Below are bulk modulus, longitudinal speed of sound and volume per atom for 10 crystals that contain gallium. The values were computed with GFN1-xTB, using tblite. Unlike the other values, the mean atomic mass is not computed. It is derived from the formula.

```json
[
  {"crystal": "AlGaInAs3", "structure": "P3m1", "bulk modulus (GPa)": 60, "longitudinal speed of sound (km/s)": 4.090, "volume per atom (Å³)": 23.91, "mean atomic mass (u)": 73},
  {"crystal": "Ga4SbAs3", "structure": "Pmm2", "bulk modulus (GPa)": 56, "longitudinal speed of sound (km/s)": 4.241, "volume per atom (Å³)": 25.28, "mean atomic mass (u)": 78},
  {"crystal": "Al3GaSbAs3", "structure": "R3m", "bulk modulus (GPa)": 50, "longitudinal speed of sound (km/s)": 4.322, "volume per atom (Å³)": 23.17, "mean atomic mass (u)": 62},
  {"crystal": "Ga4SbAs2P", "structure": "Pmm2", "bulk modulus (GPa)": 59, "longitudinal speed of sound (km/s)": 4.508, "volume per atom (Å³)": 24.74, "mean atomic mass (u)": 73},
  {"crystal": "GaAlAs2", "structure": "Pmn2_1", "bulk modulus (GPa)": 61, "longitudinal speed of sound (km/s)": 4.734, "volume per atom (Å³)": 22.79, "mean atomic mass (u)": 62},
  {"crystal": "Al2Ga2SbAs2P", "structure": "Ama2", "bulk modulus (GPa)": 64, "longitudinal speed of sound (km/s)": 4.739, "volume per atom (Å³)": 23.47, "mean atomic mass (u)": 62},
  {"crystal": "GaIn5P6", "structure": "P3m1", "bulk modulus (GPa)": 69, "longitudinal speed of sound (km/s)": 4.858, "volume per atom (Å³)": 25.79, "mean atomic mass (u)": 69},
  {"crystal": "Al2GaIn4P7", "structure": "R3m", "bulk modulus (GPa)": 69, "longitudinal speed of sound (km/s)": 5.221, "volume per atom (Å³)": 24.29, "mean atomic mass (u)": 57},
  {"crystal": "Ga4AsP3", "structure": "P-43m", "bulk modulus (GPa)": 66, "longitudinal speed of sound (km/s)": 5.306, "volume per atom (Å³)": 22.82, "mean atomic mass (u)": 56},
  {"crystal": "MgGa2O4", "structure": "spinel", "bulk modulus (GPa)": 105, "longitudinal speed of sound (km/s)": 5.638, "volume per atom (Å³)": 11.03, "mean atomic mass (u)": 33}
]
```

Longitudinal speed of sound and bulk modulus tend to rise together: where longitudinal speed of sound is higher, bulk modulus is mostly higher. The tendency does not hold for Al3GaSbAs3 and AlGaInAs3. Although the longitudinal speed of sound of Al3GaSbAs3 (4.322 km/s) is higher than that of AlGaInAs3 (4.090 km/s), its bulk modulus (50 GPa) is lower than that of AlGaInAs3 (60 GPa). The highest longitudinal speed of sound belongs to MgGa2O4, at 5.638 km/s. The lowest belongs to AlGaInAs3, at 4.090 km/s.